## Crystals that contain indium and their calculated density of states near the Fermi level, net spin moment per atom and degree of spin polarisation near the Fermi level

For 14 crystals that contain indium, the density of states near the Fermi level, net spin moment per atom and degree of spin polarisation near the Fermi level given below were obtained from PBEsol calculations performed with VASP 6.6.1. Only the mean atomic mass is taken directly from the formula rather than from the calculations.

| crystal | mean atomic mass (u) | DOS within 0.2 eV of the Fermi level (states/eV per atom) | net moment per atom (μB) | degree of spin polarisation (%) |
|---|---|---|---|---|
| InFePb (Ima2) | 126 | 0.87 | 0.685 | 49.6 |
| SmIn5Rh (P4/mmm) | 118 | 1.69 | 0.824 | 80.2 |
| TbInCu (P-62m) | 112 | 2.84 | 2.025 | 83.3 |
| In4Mo (Immm) | 111 | 0.60 | 0.233 | 2.5 |
| InCoNi2Bi (P3m1) | 100 | 1.33 | 0.358 | 64.3 |
| V2In3As3 (R32) | 84 | 0.51 | 0.535 | 25.0 |
| In2CoNi2 (P3m1) | 81 | 1.16 | 0.282 | 55.4 |
| In2FeCu4Mo (R-3m) | 79 | 0.88 | 0.541 | 27.1 |
| In2Co3Ni (Amm2) | 78 | 1.35 | 0.650 | 66.2 |
| In2NiO4 (I4/mmm) | 50 | 0.27 | 0.073 | 17.4 |
| SrCrInO4 (I4mm) | 45 | 0.26 | 0.411 | 74.8 |
| Mn4AlInB4 (Cmmm) | 40 | 0.69 | 0.103 | 13.4 |
| CrInF4 (P-43m) | 40 | 0.97 | 0.500 | 100.0 |
| Sc2TiInO6 (R3) | 35 | 0.42 | 0.096 | 66.2 |

The net spin moment per atom is largest for TbInCu (2.025 μB) and smallest for In2NiO4 (0.073 μB). For most of the crystals, a higher density of states near the Fermi level goes together with a larger net spin moment per atom. An exception is InCoNi2Bi: its density of states near the Fermi level (1.33 states/eV per atom) is higher than that of InFePb (0.87 states/eV per atom), yet its net spin moment per atom (0.358 μB) is smaller than that of InFePb (0.685 μB).

Calculations of this kind do not establish whether all of these crystals can be made, and some of them exist only on paper.